The densities of the 11 crystals of two elements in the following table are calculated values, obtained with RPBE+D4 as implemented in GPAW 26.7.0. The mean atomic mass listed in the table is not a result of the calculations but follows directly from the chemical formula.

| crystal | structure | density (g/cm³) | mean atomic mass (u) |
|---|---|---|---|
| MoTe2 | P6_3/mmc | 8.35 | 117.0 |
| TaSe2 | CdI2 type | 9.01 | 113.0 |
| SbAs | R3m | 6.81 | 98.3 |
| FeGe | P6/mmm | 7.57 | 64.2 |
| MoP | WC type | 7.55 | 63.5 |
| SrO | rock salt | 4.87 | 51.8 |
| GaF | CsCl type | 4.95 | 44.4 |
| MnS | rock salt | 4.76 | 43.5 |
| GaN | wurtzite | 5.95 | 41.9 |
| CuO | WC type | 6.89 | 39.8 |
| ScF3 | ReO3 type | 2.53 | 25.5 |

There is a general tendency for the density to be higher in crystals whose mean atomic mass is higher. This is not without exceptions. SrO, whose mean atomic mass of 51.8 u is higher than that of CuO (39.8 u), has a density of 4.87 g/cm³, which is lower than the 6.89 g/cm³ of CuO. Although its atoms are heavier, SrO is the less dense of the two because they take up more room, with a volume per atom of 17.66 Å³ against 9.58 Å³ for CuO. Density is the mean atomic mass divided by the volume per atom, so the larger volume accounts for the result. Among the entries, TaSe2 has the highest density at 9.01 g/cm³, while ScF3 has the lowest, at 2.53 g/cm³.